The minimum direct gap, density and volume per atom of 11 crystals of space group I4/mmm were calculated with PBEsol in CP2K 2026.2, and the results are collected in the following table.

```
crystal	minimum direct gap (eV)	density (g/cm³)	volume per atom (Å³)
Ba2SiO4	3.38	6.12	14.21
Cs2Sn2BrCl5	0.54	3.55	35.59
Sr2HfO4	3.84	6.63	14.94
Sr5Se4O	1.81	4.53	28.23
Sr4As2O	1.22	4.47	27.43
Hf3Ti2O10	1.47	8.80	9.95
Sr2ZrO4	3.27	5.08	15.42
BaC2	2.09	3.92	22.78
Sr4Bi2O	0.91	5.84	31.85
Ba2GeO4	2.44	6.40	15.25
La2MgO4	2.44	6.40	13.58
```

If we order the crystals by volume per atom, the density mostly decreases along the list, so a larger volume per atom tends to come with a lower density. Sr4Bi2O and BaC2 go against this tendency. Sr4Bi2O has the larger volume per atom (31.85 Å³ against 22.78 Å³), yet its density is higher: 5.84 g/cm³ against 3.92 g/cm³. Comparing mean atomic masses settles the question. For Sr4Bi2O it is 112.06 u, for BaC2 it is 53.78 u. Density is this mass divided by the volume per atom, so although Sr4Bi2O has the larger volume per atom, its heavier atoms make it the denser of the two.